### Calculated defect formation energy and maximum gap near the Fermi level of point defects in crystals that contain nitrogen

The following data cover 11 point defects in crystals that contain nitrogen. Their defect formation energy and maximum gap near the Fermi level were calculated with PBEsol, using Quantum ESPRESSO.

| crystal | crystal structure | defect | defect formation energy (eV) | max. gap near the Fermi level (eV) |
|---|---|---|---|---|
| AlGa6InN8 | P-42m | N vacancy (next to 1 Al and 3 Ga), cell of 31 atoms | 4.1 | 1.70 |
| Y2InN3 | I4/mmm | Y-on-In antisite, cell of 30 atoms | -4.1 | 0.59 |
| ScAl2In3N6 | P3m1 | N vacancy (site 2 of 6), cell of 35 atoms | 2.1 | 0.82 |
| Ga5InN6 | Cm | Ga vacancy (site 5 of 5), cell of 35 atoms | 7.5 | 0.80 |
| YScGaN3 | P3m1 | Y-on-Ga antisite, cell of 24 atoms | -2.4 | 0.35 |
| ScAl2InN4 | P3m1 | In-on-Sc antisite, cell of 32 atoms | 3.6 | 1.37 |
| Sc4Al3GaN8 | Pm | N vacancy (next to 2 Ga and 4 Sc), cell of 31 atoms | 3.5 | 0.46 |
| Al2Ga9InN12 | Cm | Al-on-Ga antisite (site 4 of 6), cell of 24 atoms | -1.7 | 2.09 |
| ScAl2GaN4 | Cm | Ga-on-Sc antisite, cell of 32 atoms | 1.9 | 2.95 |
| Al4GaInN6 | Cm | In-on-Al antisite (site 2 of 4), cell of 36 atoms | 3.3 | 2.28 |
| GaAlN2 | P3m1 | Al vacancy, +0.5% biaxial strain in the (0001) plane, cell of 35 atoms | 9.3 | 2.08 |

The defect formation energy ranges from -4.1 eV for the Y-on-In antisite in Y2InN3 to 9.3 eV for the Al vacancy in GaAlN2. Within this set of crystals, the maximum gap near the Fermi level cannot be read off from the defect formation energy.